## Calculated band gaps of crystals of space group C2/c that contain oxygen

Below are 12 crystals of space group C2/c that contain oxygen with their band gaps. The values come from calculations with PBE0@PBE, run in GPAW. Before these calculations, all crystal structures had been relaxed with r2SCAN. Unlike the other values, the mean atomic mass follows directly from the formula.

```
crystal    band gap (eV)  mean atomic mass (u)
Al4CdO7            5.620                 27.69
SiO2               8.553                 20.03
Hf2N2O             4.016                 80.20
YTaO4              6.698                 55.64
ZnSi2SnO6          4.970                 33.63
NaMgAlO3           5.020                 20.38
Ta2O5              5.699                 63.13
Al2Si2O7           7.960                 20.19
CaMgSi2O6          7.810                 21.65
Al2SiO5            8.661                 20.26
CaZnSi2O6          7.099                 25.76
Nb2O5              5.273                 37.97
```

Of these crystals, Al2SiO5 has the largest band gap, at 8.661 eV. Hf2N2O has the smallest band gap, at 4.016 eV. In general, the higher the mean atomic mass, the smaller the band gap. One exception is YTaO4 against NaMgAlO3. YTaO4 has the higher mean atomic mass (55.64 u against 20.38 u), but its band gap is larger: 6.698 eV against 5.020 eV. Ta2O5 against ZnSi2SnO6 is a further exception. For Ta2O5 the mean atomic mass is 63.13 u, for ZnSi2SnO6 it is 33.63 u, so Ta2O5 has the higher mean atomic mass. The band gap of Ta2O5 is 5.699 eV, which is larger than 4.970 eV. The mean atomic mass of SiO2 (20.03 u) is close to that of NaMgAlO3 (20.38 u). The band gap, though, is 8.553 eV for SiO2 and 5.020 eV for NaMgAlO3. The 6 crystals that contain silicon have a mean band gap of 7.509 eV. The rest average 5.388 eV. These calculations do not tell whether each crystal can be made. Some of them exist only on paper.